## Formation energy, band gap on the k-point mesh and maximum atomic spin moment of crystals that contain vanadium

Listed below are 10 crystals that contain vanadium. Their formation energy, band gap on the k-point mesh and maximum atomic spin moment were calculated in VASP 6.6.1 with PBE+U. Gaps under 0.1 eV are given as zero. Mean atomic mass follows from the formula, not from the calculations.

```
crystal     structure  formation energy (eV/atom)  gap on the k-point mesh (eV)  mean atomic mass (u)  max. spin moment of an atom (μB)
VMnAgO4          Pnma                       -1.89                          1.97                    40                              4.60
VFeO3             R-3                       -2.12                          1.28                    31                              4.24
VFeAu2F7         Imma                       -2.02                          0.53                    58                              3.80
V2Zn2CrO8        Cmce                       -2.13                          0.00                    32                              3.06
Ti2VCoO6           R3                       -2.81                          0.96                    30                              2.67
VMnCd2O6         Cmcm                       -1.50                          1.51                    43                              1.88
Cs2V2Ga2O7       C2/m                       -2.08                          1.96                    48                              1.84
V4Pd2O9F2        C2/m                       -1.97                          0.00                    35                              1.40
VTl2I6O18         P-1                       -1.06                          1.72                    56                              1.02
RbVB2O6        Pmn2_1                       -2.62                          2.54                    25                              0.00
```

Band gap on the k-point mesh and maximum atomic spin moment show no clear relation in this table. VMnAgO4 and Cs2V2Ga2O7 have nearly the same band gap on the k-point mesh (1.97 eV, 1.96 eV) but clearly different maximum atomic spin moment (4.60 μB, 1.84 μB). VMnAgO4 has the largest maximum atomic spin moment (4.60 μB), and RbVB2O6 has the smallest maximum atomic spin moment (0.00 μB).